## Formation energy and mean nearest-neighbour distance of crystals of space group Cmmm, calculated values

This entry collects the formation energy and mean nearest-neighbour distance of 9 crystals of space group Cmmm. The values are results of PBE calculations performed with Quantum ESPRESSO.

| crystal | formation energy (eV/atom) | mean nearest-neighbour distance (Å) |
|---|---|---|
| Na5In3O4 | -0.9170 | 2.2777 |
| SiGeO4 | -2.0713 | 1.8238 |
| TiNbSi2 | -0.4300 | 2.5832 |
| Zr2NbN3 | -1.4983 | 2.2395 |
| Ta3Ga | -0.0773 | 2.7908 |
| VMoSi4 | -0.4517 | 2.5821 |
| GaCuO2 | -1.0833 | 1.9359 |
| Na7InO4 | -0.9875 | 2.3177 |
| RuPbO4 | -0.8485 | 2.0251 |

Crystals with a larger mean nearest-neighbour distance tend, on the whole, to have a higher formation energy as well. The tendency does not hold for Na7InO4 and RuPbO4. With a mean nearest-neighbour distance of 2.3177 Å, Na7InO4 lies above RuPbO4 at 2.0251 Å, yet the formation energy of Na7InO4 is lower, with -0.9875 eV/atom against -0.8485 eV/atom. At the upper end of the range in mean nearest-neighbour distance stands Ta3Ga, with 2.7908 Å. At the lower end stands SiGeO4, with 1.8238 Å.